# Calculated values of bulk modulus, elastic constant C44 and minimum optical phonon frequency for crystals that contain aluminium

The bulk modulus, elastic constant C44 and minimum optical phonon frequency of 18 crystals that contain aluminium were computed at the PET-OMAD-S level with UPET. The table below gives the results.

```
crystal      structure  bulk modulus (GPa)  C44 (GPa)  min. optical phonon at Γ (cm⁻¹)
Al3P3N8           R-3m                 277     212.33                           270.42
TaAl3           I4/mmm                 123      87.23                           168.03
AlRh2Mo         P4/mmm                 231     158.66                           140.49
Al2Cu           I4/mcm                 101      29.27                           133.23
Al4AsP3          I-42m                  79      53.64                           115.81
Nb6AlPt           Pm-3                 163      48.44                           102.33
YSc2Al2N5          R3m                 202     121.60                           100.33
Ti3Al3C5      P6_3/mmc                 205     165.15                            73.12
AlGa2As2N        I-4m2                  89      54.25                            72.88
Al2InSbP2        I-4m2                  65      41.90                            68.29
Zr4AlCd          P-6m2                  97      37.31                            63.64
Al3InAs4         P-43m                  63      42.46                            56.74
Al2In3P5         I-4m2                  72      45.13                            54.85
Al2GaInP4          R3m                  76      32.72                            48.09
Al3Ga2As5          R3m                  66      32.17                            44.88
Al2Ga3Sb4As        R3m                  51      24.92                            33.37
SrAl2Bi2      P6_3/mmc                  38      26.43                            32.88
AlGaIn2Sb4        P3m1                  45      19.38                            29.69
```

- Crystals with a higher bulk modulus mostly had a higher elastic constant C44 as well.
- Against this, Al2Cu had a higher bulk modulus than Al3InAs4 (101 GPa and 63 GPa), while its elastic constant C44 was lower (29.27 GPa and 42.46 GPa).
- Averaged over the 3 crystals that contain nitrogen, the elastic constant C44 was 129.39 GPa, against 56.32 GPa for the rest.